Here we look at 13 crystals of space group R3m. Their minimum direct gap and elastic constant C33 were calculated in VASP 6.6.1 with PBE, and the table below shows the results.

| crystal | minimum direct gap (eV) | C33 (GPa) |
|---|---|---|
| GeSe | 0.5 | 33.85 |
| GaAlN2 | 2.5 | 395.61 |
| Mg2PCl | 0.3 | 23.36 |
| BaSrSO | 2.5 | 98.91 |
| ScAgS2 | 1.9 | 146.10 |
| Si3Sn | 0.3 | 150.08 |
| Zr2Co2BiSb | 1.0 | 202.88 |
| Zn3Cd2Te3Se2 | 0.2 | 82.59 |
| SrCaNCl | 2.1 | 95.99 |
| Al5As4P | 1.9 | 141.04 |
| Mg4CdSe5 | 1.6 | 75.89 |
| Ca2ClF3 | 5.9 | 55.58 |
| Be2Cd2Te3Se | 0.8 | 99.55 |

The minimum direct gap is largest for Ca2ClF3, at 5.9 eV, and smallest for Zn3Cd2Te3Se2, at 0.2 eV. If you compare the minimum direct gap with the elastic constant C33, you will not find a consistent pattern in this table.